### Table of densities of states near the Fermi level, crystals of space group P3m1

The table gives densities of states near the Fermi level of 12 crystals of space group P3m1. These are calculated values, obtained with LDA in Quantum ESPRESSO 7.5. Before these calculations, the structures were relaxed with r2SCAN. The mean atomic mass is not a calculated result. It follows from the formula.

| crystal | DOS within 0.2 eV of the Fermi level (states/eV per atom) | mean atomic mass (u) |
|---|---|---|
| Ti3VAl2N2 | 0.546 | 34.57 |
| Ti3NbAl2N2 | 0.469 | 39.81 |
| Ti2WSiC4 | 0.333 | 44.46 |
| Si3Sn | 0.091 | 50.74 |
| Ti3TaAl2N2 | 0.444 | 50.82 |
| ZrNb3Al2C2 | 0.399 | 55.99 |
| HfNb2CN2 | 0.406 | 67.39 |
| Ga2Cu3Ag | 0.296 | 72.99 |
| NbWCN | 0.453 | 75.69 |
| Ge3Sn | 0.191 | 84.15 |
| Hf3Nb3C4 | 0.627 | 86.22 |
| GePb3C2 | 0.220 | 119.71 |

Hf3Nb3C4 has the highest density of states near the Fermi level in the table, at 0.627 states/eV per atom. Si3Sn has the lowest, at 0.091 states/eV per atom. Knowing the density of states near the Fermi level of a crystal in this table does not help predict its mean atomic mass. Going down the group, with all else fixed, the density of states near the Fermi level drops steadily: Ti3VAl2N2 0.546 states/eV per atom, Ti3NbAl2N2 0.469 states/eV per atom, Ti3TaAl2N2 0.444 states/eV per atom.